The table that follows gives calculated values of minimum direct gap, electron affinity and mean nearest-neighbour distance for 15 films that contain selenium. All calculations were run in the unnamed plane-wave code with PBEsol.

| crystal | crystal structure | film | minimum direct gap (eV) | electron affinity (eV) | mean nearest-neighbour distance (Å) |
|---|---|---|---|---|---|
| ZnBe2CdTe3Se(010) | Cm | 8.2 Å | 2.18 | 3.42 | 2.371 |
| Pb5Te3Se2(11-20) | R-3m | 4.5 Å | 1.20 | 3.53 | 2.915 |
| Pb5Te4Se(110) | I4/mmm | 12.8 Å | 0.88 | 3.71 | 3.029 |
| ZnSe(11-20) | R3m | 8.0 Å | 2.04 | 3.73 | 2.384 |
| MgSe(110) | rock salt | 11.7 Å | 1.17 | 3.82 | 2.615 |
| CdSn4Se5(110) | I4/m | 13.2 Å | 0.53 | 3.85 | 2.738 |
| InCdAgSe3(010) | Cm | 4.3 Å | 1.37 | 4.03 | 2.540 |
| GaCdSbSe(11-20) | R3m | 15.1 Å | 0.82 | 4.14 | 2.538 |
| Ga10Hg5Te4Se6(010) | – | 9 Å, Te at the surface | 0.54 | 4.22 | 2.589 |
| Ge4Sn2Te3Se3(010) | Cm | 6.3 Å | 0.76 | 4.24 | 2.639 |
| AgSbSe(010) | Pnma | 6.4 Å | 0.68 | 4.30 | 2.538 |
| Sc2GeTe3Se(010) | Imm2 | 11.6 Å | 0.66 | 4.34 | 2.699 |
| Bi2Se3(100) | Pnma | 11.7 Å | 1.01 | 4.35 | 2.766 |
| In2CuAsSe2(100) | I-4m2 | 8.4 Å | 0.32 | 4.45 | 2.492 |
| InHgPSe(11-20) | R3m | 12.6 Å | 0.67 | 4.62 | 2.518 |

The largest electron affinity in the table, 4.62 eV, belongs to InHgPSe(11-20), whereas ZnBe2CdTe3Se(010) has the smallest, 3.42 eV. The table shows a general tendency for the minimum direct gap to decrease with increasing electron affinity, even if individual crystals depart from it. The tendency is not without exceptions. Thus Bi2Se3(100) has a larger electron affinity than CdSn4Se5(110) (4.35 eV against 3.85 eV), yet its minimum direct gap is larger: 1.01 eV compared with 0.53 eV. Averaged over the 3 crystals that contain indium, the electron affinity is 4.37 eV, whereas the others average 3.97 eV.